## Calculated minimum direct gap, density and volume per atom for crystals that contain lithium

None of the numbers in this table were measured. They are the minimum direct gap, density and volume per atom of 12 crystals that contain lithium, computed with r2SCAN+rVV10 in the unnamed plane-wave code. One limitation applies throughout: calculations like these do not establish that each crystal can be made, and some are purely hypothetical.

```
crystal               minimum direct gap (eV)  density (g/cm³)  volume per atom (Å³)
Li2VBiO6 (R3)                           1.615              5.7                10.825
Li2NbBiO6 (R3)                          2.150              5.9                11.617
LiInSe2 (Pna2_1)                        2.168              4.5                25.923
Li2TiWO6 (P4/m)                         2.327              5.4                10.483
ThLi2N2 (P-3)                           2.741              7.0                12.940
Li2WGeO6 (P4/m)                         2.885              6.1                 9.990
Li2HN (R3m)                             3.220              1.5                 8.145
Li3PS4 (I-42m)                          3.247              1.9                19.222
Na3LiAgBr2Cl3 (Imm2)                    3.723              3.4                21.914
LiNbO3 (C2/m)                           4.003              4.2                11.754
LiH3CO3 (Pna2_1)                        5.870              1.6                 9.161
Li2SiO3 (Cmc2_1)                        6.359              2.6                 9.645
```

Of all the crystals in the table, ThLi2N2 has the highest density, at 7.0 g/cm³, and Li2HN has the lowest, at 1.5 g/cm³. As a rule of thumb, the minimum direct gap runs against the density here. A crystal whose density is higher mostly has a minimum direct gap that is smaller. Compare ThLi2N2 and Li2VBiO6: the density is higher for ThLi2N2 (7.0 g/cm³, against 5.7 g/cm³), while the minimum direct gap is larger (2.741 eV, against 1.615 eV). The tendency does not hold for Li2WGeO6 and LiInSe2 either. Here Li2WGeO6 is the crystal with the higher density, 6.1 g/cm³ as opposed to 4.5 g/cm³, while its minimum direct gap (2.885 eV) is larger than that of LiInSe2 (2.168 eV).